# Computed minimum direct gap, volume per atom and formation energy for a set of crystals of space group Pm that contain arsenic

Below are 7 crystals of space group Pm that contain arsenic with their minimum direct gap, volume per atom and formation energy. All values were calculated with PBE using GPAW.

```
crystal       minimum direct gap (eV)  volume per atom (Å³)  formation energy (eV/atom)
CsLaAl2As2                      0.393                 35.15                     -0.4951
AlGa2BAs4                       0.605                 21.09                     -0.1860
Cs3KAg2As2                      0.905                 36.84                     -0.3690
RbLaAl2As2                      0.266                 33.57                     -0.4863
Al3SbAs2                        0.913                 25.61                     -0.3561
KLaAl2As2                       0.248                 32.02                     -0.4906
Al2In2SbAs2P                    0.327                 27.06                     -0.2963
```

Formation energy and volume per atom tend to move in opposite directions in this table. An exception: Cs3KAg2As2, with formation energy -0.3690 eV/atom, has a volume per atom of 36.84 Å³, while KLaAl2As2, with formation energy -0.4906 eV/atom, has 32.02 Å³. So Cs3KAg2As2 has the higher formation energy, but its volume per atom is larger.

Going down the group, each step raises the volume per atom: KLaAl2As2 32.02 Å³, RbLaAl2As2 33.57 Å³, CsLaAl2As2 35.15 Å³. Of all entries, Cs3KAg2As2 has the largest volume per atom, at 36.84 Å³, and AlGa2BAs4 the smallest, at 21.09 Å³.